# Effective hole mass and band gap in crystals of space group P6_3/mmc

The following table contains calculated effective hole mass and band gap for 12 crystals of space group P6_3/mmc. The calculations used PBE as implemented in FLEUR. Before these calculations, the structures had been relaxed with PBEsol. Values of the mean atomic mass were not calculated but follow from the composition stated in the formula.

```
crystal  hole mass (mₑ)  mean atomic mass (u)  band gap (eV)
SrIn2P2             0.1                  75.8            0.4
Li3Sb               0.4                  35.6            0.5
Na3P                0.3                  25.0            0.5
Zr2SN2              0.5                  48.5            0.6
KBeSb               0.3                  56.6            0.8
Hf2SN2              0.4                  83.4            0.9
AlInS3              0.8                  47.6            1.2
Li3N                1.1                   8.7            1.3
GaInO3              1.6                  46.5            1.6
LiNbO2              0.6                  33.0            1.7
CsInO2              0.9                  69.9            2.2
YAlO3               1.2                  32.8            3.7
```

Of the crystals listed, GaInO3 has the largest effective hole mass (1.6 mₑ) and SrIn2P2 the smallest (0.1 mₑ). In general, the band gap is larger where the effective hole mass is larger. Li3Sb and KBeSb are one exception. Li3Sb has the larger effective hole mass of the two, 0.4 mₑ compared with 0.3 mₑ, while its band gap, 0.5 eV, is smaller than that of KBeSb, 0.8 eV. The tendency is also not followed by Li3N relative to LiNbO2: with a larger effective hole mass (1.1 mₑ as opposed to 0.6 mₑ), Li3N has a smaller band gap (1.3 eV as opposed to 1.7 eV). The 4 crystals in the table that contain oxygen differ in mean effective hole mass from the others: 1.1 mₑ compared with 0.5 mₑ. The band gaps given here were calculated with PBE, which tends to yield values smaller than those measured.